# Computed density of states near the Fermi level, Fermi velocity and density for crystals of space group R-3m

We calculated the density of states near the Fermi level, Fermi velocity and density of 10 crystals of space group R-3m with PW91 in VASP. The results are collected in the table.

| crystal | DOS within 0.2 eV of the Fermi level (states/eV per atom) | mean Fermi velocity (×10⁵ m/s) | density (g/cm³) |
|---|---|---|---|
| LaPt2Si | 0.48 | 5.952 | 11.2 |
| ZrMoN2 | 0.55 | 4.717 | 8.0 |
| LaPd2Si | 0.56 | 5.460 | 7.7 |
| LaNi2Si | 0.71 | 4.174 | 6.7 |
| CuMo | 0.75 | 5.731 | 9.3 |
| AgMo | 0.78 | 5.840 | 10.2 |
| LaCo2Si | 0.89 | 2.490 | 6.8 |
| NbMo | 0.93 | 5.688 | 9.0 |
| Y2C | 0.93 | 2.204 | 4.6 |
| NiPd | 1.67 | 2.752 | 10.2 |

The density and the Fermi velocity tend to rise together: a higher density usually comes with a higher Fermi velocity. The tendency fails for NiPd and LaPd2Si. Although NiPd has the higher density, 10.2 g/cm³ against 7.7 g/cm³, its Fermi velocity of 2.752 ×10⁵ m/s is lower than the 5.460 ×10⁵ m/s of LaPd2Si. The highest density belongs to LaPt2Si (11.2 g/cm³). The lowest belongs to Y2C (4.6 g/cm³).

Because PW91 usually yields volumes slightly above the measured ones, the resulting densities are slightly underestimated.